The table lists the density and Young's modulus of 20 crystals that contain palladium, calculated with EAM in LAMMPS.

```
crystal	structure	density (g/cm³)	Young's modulus (GPa)
Au6PdPt	P4/mmm	18.8	91.53
CoPd2Pt	P2/m	14.0	195.27
CoNiPdPt	Cmmm	13.5	149.26
Pd5Pt3Mo4	C2	13.4	85.07
AgPd3	Cu3Au type	11.7	119.09
FeAgPd6	P4/mmm	11.4	133.57
CuPd3	Cmmm	11.2	136.71
FePd3	Cmmm	11.1	156.50
Fe2NiPd5	I4/mmm	10.7	152.08
Co3Ni7PdPt	Pmmm	10.6	176.72
Ag7Pd	Pmm2	10.6	88.54
FeCo2NiPd4	Pm	10.3	147.89
Co3Pd2	R-3m	10.1	166.30
TiPd5	F-43m	10.0	121.75
Ni3Pd	Imm2	9.7	148.08
FeCo2Ni3Pd2	Pm	9.6	147.96
FeNi4Pd	P-3m1	9.3	155.75
Co6NiPd	Pmn2_1	9.2	160.34
Fe2CoPd	Cmmm	9.2	135.86
Fe3CoCuPd	Amm2	8.9	112.45
```

The density ranged from 8.9 g/cm³ for Fe3CoCuPd to 18.8 g/cm³ for Au6PdPt. We found no systematic connection between the Young's modulus and the density here. Averaged over the 5 crystals that contain platinum, the density was 14.1 g/cm³. The remaining crystals averaged 10.2 g/cm³.